Here we compare 9 point defects in crystals that contain aluminium by their gap between filled and empty levels and maximum shift of a host atom. All values come from calculations with PBE+D3(BJ) in CP2K.

| crystal | crystal structure | defect | gap between filled and empty levels (eV) | max. shift of a host atom (Å) |
|---|---|---|---|---|
| GaAlAs2 | P3m1 | Al interstitial, −0.8% biaxial strain in the (0001) plane, cell of 37 atoms | 0.0 | 2.54 |
| Al2S3 | R-3c | F interstitial, cell of 31 atoms | 0.0 | 0.57 |
| AlIn3Sb3N | R3m | In-on-Al antisite, +1.2% biaxial strain in the (0001) plane, cell of 32 atoms | 0.0 | 0.27 |
| AlInSbP | Pmm2 | P-on-Al antisite, cell of 32 atoms | 0.3 | 0.24 |
| Al4Se3S | P3m1 | Se vacancy (site 1 of 3), cell of 31 atoms | 0.7 | 0.24 |
| Al2Ga2BP5 | R3m | P-on-Ga antisite (site 2 of 2), cell of 30 atoms | 0.0 | 0.20 |
| AlInHgTe4 | I-4 | Al-on-In antisite, cell of 35 atoms | 1.2 | 0.18 |
| Al3Ga3As2P4 | Pmm2 | As-on-Al antisite (site 1 of 3), cell of 24 atoms | 0.0 | 0.13 |
| AlSb | zinc blende | Al interstitial, cell of 55 atoms | 0.0 | 0.07 |

Across the table, the gap between filled and empty levels and the maximum shift of a host atom vary without any evident connection. Splitting the table, we find a mean maximum shift of a host atom of 0.96 Å for the 3 crystals that contain gallium and of 0.26 Å for all others. The maximum shift of a host atom ranges from 0.07 Å for the Al interstitial in AlSb to 2.54 Å for the Al interstitial in GaAlAs2.